Density, elastic constant C33 and elastic constant C12 in crystals of four elements

Here we look at 11 crystals of four elements. The table shows their density, elastic constant C33 and elastic constant C12. We calculated these values with MACE-MPA-0, using MACE.

| crystal | structure | density (g/cm³) | C33 (GPa) | C12 (GPa) |
|---|---|---|---|---|
| K3LiCr2O8 | P-3m1 | 2.68 | 83 | 36.12 |
| Ba2ZrHfP4 | P4mm | 4.76 | 65 | 120.69 |
| Zn3BiAs2P | P-6m2 | 5.00 | 96 | 52.32 |
| VPbB2O6 | R-3 | 5.38 | 89 | 81.26 |
| AlAgPbTe4 | I-4 | 5.68 | 32 | 17.79 |
| CoNiIrSi6 | P3m1 | 6.31 | 264 | 138.82 |
| Ba3ZrSn2O9 | P4/mmm | 6.56 | 259 | 76.47 |
| ZrCrMoN3 | P3m1 | 7.51 | 303 | 163.40 |
| LaLuBiP | R3m | 8.11 | 96 | 37.62 |
| AuPd2SnSb | P3m1 | 10.64 | 139 | 91.70 |
| ZrHf2C2N | P3m1 | 10.85 | 492 | 151.96 |

Let us start with the elastic constant C12. ZrCrMoN3 has the highest elastic constant C12 in the table, at 163.40 GPa. AlAgPbTe4 has the lowest, at 17.79 GPa. A pattern appears when we sort by elastic constant C33. As the elastic constant C33 becomes higher, the elastic constant C12 mostly becomes higher. Some crystals may break the pattern.

Be careful with this trend. For Zn3BiAs2P, the elastic constant C33 is 96 GPa and the elastic constant C12 is 52.32 GPa. For Ba2ZrHfP4, the elastic constant C33 is 65 GPa and the elastic constant C12 is 120.69 GPa. Here the higher elastic constant C33 comes with an elastic constant C12 that is lower. A similar elastic constant C33 does not mean a similar elastic constant C12. CoNiIrSi6 has 264 GPa and Ba3ZrSn2O9 has 259 GPa. Yet their elastic constant C12 values are 138.82 GPa and 76.47 GPa. The table contains 4 crystals that contain zirconium. For these, the mean elastic constant C12 comes to 128.13 GPa. For all others it comes to 65.09 GPa.

A calculation does not prove that a crystal can be made. Some of these crystals exist only on paper.